# Computed maximum shift of a host atom and defect formation energy for nitrogen vacancies in crystals that contain nitrogen

The table below lists the calculated maximum shift of a host atom and defect formation energy of 20 nitrogen vacancies in crystals that contain nitrogen. All values were obtained with PET-OMAD-S in UPET.

| crystal | crystal structure | defect | max. shift of a host atom (Å) | defect formation energy (eV) |
|---|---|---|---|---|
| B4AsN3 | Pmm2 | N vacancy (site 1 of 2), cell of 31 atoms | 0.39 | 6.184 |
| Ti4CN | Cmmm | N vacancy, cell of 23 atoms | 0.05 | 4.959 |
| YScGaN3 | P3m1 | N vacancy (next to 3 Sc and 3 Y), cell of 23 atoms | 0.07 | 4.293 |
| Al8C3N4 | R-3m | N vacancy (site 2 of 2), cell of 44 atoms | 0.22 | 3.949 |
| ScAlN2 | C2/m | N vacancy (next to 2 Al and 4 Sc), cell of 23 atoms | 0.08 | 3.797 |
| ZrHfMoN3 | P3m1 | N vacancy (site 1 of 6), cell of 47 atoms | 0.03 | 3.480 |
| TiNbCN | P-6m2 | N vacancy (next to 1 Nb and 4 Ti), cell of 35 atoms | 0.11 | 3.470 |
| Zr2HfN3 | I4/mmm | N vacancy (next to 4 Hf and 2 Zr), cell of 29 atoms | 0.04 | 3.429 |
| Hf2Ti2C3N | R-3m | N vacancy, cell of 31 atoms | 0.09 | 3.207 |
| Ti5CN4 | C2/m | N vacancy (site 1 of 2), cell of 29 atoms | 0.09 | 3.001 |
| Al2Ga2AsN3 | Pm | N vacancy (site 1 of 3), cell of 31 atoms | 1.38 | 2.901 |
| ScAl2InN4 | P2/m | N vacancy (next to 3 Al, 1 In and 2 Sc), cell of 31 atoms | 0.41 | 2.836 |
| HfTaN2 | P-6m2 | N vacancy, cell of 35 atoms | 0.04 | 2.740 |
| Y2Sc2InN5 | C2/m | N vacancy (next to 2 In, 1 Sc and 3 Y), cell of 29 atoms | 0.11 | 2.626 |
| Si2GeN4 | R3m | N vacancy (site 1 of 4), cell of 27 atoms | 0.18 | 2.559 |
| Ta2Nb2CN3 | P3m1 | N vacancy (site 1 of 3), cell of 31 atoms | 0.03 | 2.469 |
| HfMoN2 | P-6m2 | N vacancy (next to 3 Hf and 2 Mo), cell of 31 atoms | 0.14 | 2.323 |
| TiWN2 | P3m1 | N vacancy (next to 3 Ti and 1 W), cell of 31 atoms | 0.23 | 2.265 |
| TaN | P-62m | N vacancy, cell of 35 atoms | 0.07 | 0.438 |
| ZrN | I4/mmm | N vacancy, +3% biaxial strain in the (001) plane, cell of 31 atoms | 0.09 | -0.814 |

Among these crystals, the N vacancy in B4AsN3 has the highest defect formation energy at 6.184 eV, while the N vacancy in ZrN has the lowest at -0.814 eV. No clear connection between the defect formation energy and the maximum shift of a host atom emerges from these values. The mean defect formation energy is 1.882 eV among the 3 crystals that contain tantalum and 3.204 eV among the rest. The defects studied carry no charge, and their energies are for atoms exchanged with the pure elements.